**Table of formation energy, lattice parameter a and band gap for crystals of space group R-3**

The table below gives the formation energy, lattice parameter a and band gap of 10 crystals of space group R-3, which I calculated with LAK in VASP 6.6.1.

| crystal | formation energy (eV/atom) | a (Å) | band gap (eV) |
|---|---|---|---|
| TaPb2BiO6 | -2.017 | 6.1768 | 2.43 |
| Ag2WSnO6 | -1.625 | 5.5707 | 2.49 |
| TlSbO3 | -1.582 | 5.3621 | 3.23 |
| NaSbO3 | -1.934 | 5.3242 | 3.70 |
| La2MgSiO6 | -3.482 | 5.4322 | 4.55 |
| BaSnB2O6 | -2.696 | 5.0674 | 4.66 |
| SrSnB2O6 | -2.709 | 4.9785 | 4.73 |
| CaSnB2O6 | -2.715 | 4.8901 | 4.85 |
| CaLa2SiO6 | -3.457 | 5.7030 | 4.86 |
| La2ScAlO6 | -3.772 | 5.6203 | 5.05 |

At the top end of lattice parameter a is TaPb2BiO6 with 6.1768 Å. At the bottom end is CaSnB2O6 with 4.8901 Å. There is no evident tendency linking lattice parameter a and band gap among these entries. Down the group, the lattice parameter a grows steadily: CaSnB2O6 4.8901 Å, SrSnB2O6 4.9785 Å, BaSnB2O6 5.0674 Å.